Using the unnamed code with r2SCAN+rVV10, we computed degree of spin polarisation near the Fermi level and maximum atomic spin moment for 9 crystals that contain nickel. The values follow. Relaxation of the structures was done earlier with PBE. The mean atomic mass is taken from the formula rather than computed. Calculations of this kind do not show whether all of these crystals can be made, and some exist only on paper.

```json
[
  {"crystal": "MnCo2Ni", "structure": "Pmm2", "degree of spin polarisation (%)": 63.60, "mean atomic mass (u)": 57.87, "max. spin moment of an atom (μB)": 3.38},
  {"crystal": "Fe4Ni", "structure": "I4/m", "degree of spin polarisation (%)": 56.68, "mean atomic mass (u)": 56.41, "max. spin moment of an atom (μB)": 2.88},
  {"crystal": "Fe3CoNiPd", "structure": "Amm2", "degree of spin polarisation (%)": 68.34, "mean atomic mass (u)": 65.26, "max. spin moment of an atom (μB)": 3.13},
  {"crystal": "MnFeNi", "structure": "I4mm", "degree of spin polarisation (%)": 31.71, "mean atomic mass (u)": 56.49, "max. spin moment of an atom (μB)": 3.24},
  {"crystal": "Ni3Ir", "structure": "R-3m", "degree of spin polarisation (%)": 61.16, "mean atomic mass (u)": 92.07, "max. spin moment of an atom (μB)": 0.93},
  {"crystal": "Ni3Ru", "structure": "R-3m", "degree of spin polarisation (%)": 32.91, "mean atomic mass (u)": 69.29, "max. spin moment of an atom (μB)": 0.85},
  {"crystal": "FeNi", "structure": "P4/mmm", "degree of spin polarisation (%)": 56.20, "mean atomic mass (u)": 57.27, "max. spin moment of an atom (μB)": 2.96},
  {"crystal": "Mn3Ni3SbP2", "structure": "P-6", "degree of spin polarisation (%)": 15.89, "mean atomic mass (u)": 58.29, "max. spin moment of an atom (μB)": 3.36},
  {"crystal": "NiBiSO2", "structure": "P4mm", "degree of spin polarisation (%)": 10.62, "mean atomic mass (u)": 66.35, "max. spin moment of an atom (μB)": 1.08}
]
```

The degree of spin polarisation near the Fermi level spans from 10.62 % for NiBiSO2 to 68.34 % for Fe3CoNiPd. In this set, the maximum atomic spin moment does not follow the degree of spin polarisation near the Fermi level in any clear way.